Computed density and volume per atom of crystals that contain calcium

The density and volume per atom given here for 14 crystals that contain calcium came from SevenNet-0 calculations run in SevenNet 0.13.0. Mean atomic masses were taken from the formulas, not from the calculations.

```json
[
  {"crystal": "CaLiO2", "structure": "P4/mmm", "density (g/cm³)": 2.800, "volume per atom (Å³)": 11.7, "mean atomic mass (u)": 19.8},
  {"crystal": "Ca2SiO4", "structure": "Pnma", "density (g/cm³)": 2.889, "volume per atom (Å³)": 14.1, "mean atomic mass (u)": 24.6},
  {"crystal": "CaMgO2", "structure": "P4/mmm", "density (g/cm³)": 3.315, "volume per atom (Å³)": 12.1, "mean atomic mass (u)": 24.1},
  {"crystal": "CaZnC2O6", "structure": "R-3", "density (g/cm³)": 3.349, "volume per atom (Å³)": 11.2, "mean atomic mass (u)": 22.5},
  {"crystal": "CaZnO2", "structure": "P3m1", "density (g/cm³)": 3.765, "volume per atom (Å³)": 15.2, "mean atomic mass (u)": 34.4},
  {"crystal": "SrCaNF", "structure": "R3m", "density (g/cm³)": 3.769, "volume per atom (Å³)": 17.7, "mean atomic mass (u)": 40.2},
  {"crystal": "Ca3Ru2O7", "structure": "I4/mmm", "density (g/cm³)": 4.747, "volume per atom (Å³)": 12.7, "mean atomic mass (u)": 36.2},
  {"crystal": "CaNiGe", "structure": "P4/nmm", "density (g/cm³)": 4.895, "volume per atom (Å³)": 19.4, "mean atomic mass (u)": 57.1},
  {"crystal": "SrCaTiSnO6", "structure": "P4mm", "density (g/cm³)": 4.983, "volume per atom (Å³)": 13.0, "mean atomic mass (u)": 39.0},
  {"crystal": "CaZn2CdO4", "structure": "Pm", "density (g/cm³)": 4.994, "volume per atom (Å³)": 14.4, "mean atomic mass (u)": 43.4},
  {"crystal": "CaRuO3", "structure": "I4/mcm", "density (g/cm³)": 5.307, "volume per atom (Å³)": 11.8, "mean atomic mass (u)": 37.8},
  {"crystal": "Ca2TaInO6", "structure": "P4/mmm", "density (g/cm³)": 5.724, "volume per atom (Å³)": 13.7, "mean atomic mass (u)": 47.2},
  {"crystal": "SrCaZrHfO6", "structure": "F-43m", "density (g/cm³)": 5.726, "volume per atom (Å³)": 14.3, "mean atomic mass (u)": 49.3},
  {"crystal": "BaCaHf2O6", "structure": "Fm-3m", "density (g/cm³)": 7.295, "volume per atom (Å³)": 14.3, "mean atomic mass (u)": 63.0}
]
```

Where the volume per atom was larger, the mean atomic mass was mostly higher too. An example that did not follow was CaZnO2 against Ca2TaInO6. The volume per atom was 15.2 Å³ for CaZnO2 and 13.7 Å³ for Ca2TaInO6, yet the mean atomic mass of CaZnO2 (34.4 u) was lower than that of Ca2TaInO6 (47.2 u).